# Table of surface energy, mean nearest-neighbour distance and minimum direct gap for films with (11-20) faces

The following table holds calculated values. It gives the surface energy, mean nearest-neighbour distance and minimum direct gap for 13 films with (11-20) faces. The calculations used PBEsol in the unnamed code.

| crystal | crystal structure | film | surface energy (J/m²) | mean nearest-neighbour distance (Å) | minimum direct gap (eV) |
|---|---|---|---|---|---|
| TiO2(11-20) | P6_222 | 9.5 Å | 0.653 | 1.82 | 3.033 |
| ScZnGaO4(11-20) | R3m | 8.2 Å | 1.140 | 1.93 | 2.589 |
| Zn4CdS5(11-20) | R3m | 3.8 Å | 0.389 | 2.26 | 2.578 |
| Zn4SeS3(11-20) | P3m1 | 7.7 Å | 0.423 | 2.28 | 2.537 |
| In3AsPN(11-20) | P3m1 | 4.0 Å | 0.397 | 2.30 | 1.590 |
| MgBe2As2(11-20) | P-3m1 | 15.1 Å | 0.815 | 2.34 | 0.599 |
| MgZnCd2S4(11-20) | P3m1 | 10.0 Å | 0.421 | 2.39 | 2.077 |
| GaAs(11-20) | wurtzite | 8.0 Å | 0.597 | 2.42 | 1.565 |
| CdHg4S5(11-20) | R3m | 4.1 Å | 0.223 | 2.45 | 1.329 |
| NaAuSe(11-20) | P6_3/mmc | 8.8 Å | 0.164 | 2.59 | 2.078 |
| Cs2TiBr3Cl3(11-20) | R3m | 7.4 Å | 0.086 | 2.65 | 1.913 |
| AlGaBi2(11-20) | P3m1 | 11.2 Å | 0.378 | 2.72 | 0.427 |
| Pb3TeSeS(11-20) | P3m1 | 10.9 Å | 0.439 | 2.81 | 0.826 |

Crystals with a larger minimum direct gap mostly have a smaller mean nearest-neighbour distance. Cs2TiBr3Cl3(11-20) and MgBe2As2(11-20) form an exception. Cs2TiBr3Cl3(11-20) has the larger minimum direct gap of the two, with 1.913 eV against 0.599 eV. Its mean nearest-neighbour distance, however, is larger, with 2.65 Å against 2.34 Å.

No crystal in the table has a minimum direct gap above that of TiO2(11-20), which is 3.033 eV. None has a minimum direct gap below that of AlGaBi2(11-20), which is 0.427 eV. The mean minimum direct gap is 2.445 eV for the 4 crystals that contain zinc. It is 1.484 eV for all other crystals.